We calculated the volume per atom and formation energy of 18 crystals that contain arsenic at the PW91 level with GPAW. The values are listed in the table below.

| crystal | structure | volume per atom (Å³) | formation energy (eV/atom) |
|---|---|---|---|
| In3SbAs2 | I-4m2 | 31.450 | −0.20 |
| GaIn3SbAs3 | Amm2 | 29.576 | −0.19 |
| In3As2P | I-4m2 | 28.259 | −0.25 |
| AlIn3As4 | P-43m | 27.756 | −0.31 |
| Al2GaSb2As | I-4m2 | 27.621 | −0.28 |
| AlGaSbAs | Pmm2 | 26.695 | −0.29 |
| AlGaSbAs | R3m | 26.632 | −0.30 |
| Al2SbAs | Pmn2_1 | 26.564 | −0.35 |
| Ga6Sb3AsP2 | Pm | 25.828 | −0.23 |
| TiTl2As2S6 | P-3 | 25.243 | −0.56 |
| Ga5InSb2AsP3 | Pm | 25.167 | −0.27 |
| GaInAsP | P3m1 | 25.106 | −0.30 |
| Ga5InSbAs2P3 | Pm | 24.248 | −0.30 |
| Al3InAs3P | Amm2 | 24.109 | −0.47 |
| AlAs | zinc blende | 23.497 | −0.53 |
| YScAs2 | P4/mmm | 22.738 | −1.46 |
| LiAsSe2 | Cc | 22.413 | −0.58 |
| Al2AsP | Pmm2 | 22.132 | −0.60 |

As a rule, though not in every case, the volume per atom is larger for crystals whose formation energy is higher. The trend does not hold for Ga5InSb2AsP3 and AlIn3As4. The formation energy is higher for Ga5InSb2AsP3 (−0.27 eV/atom) than for AlIn3As4 (−0.31 eV/atom), but the volume per atom of Ga5InSb2AsP3, 25.167 Å³, is smaller than the 27.756 Å³ of AlIn3As4. GaIn3SbAs3 shows the highest formation energy of all entries, −0.19 eV/atom. At the other end of the range lies YScAs2, with −1.46 eV/atom.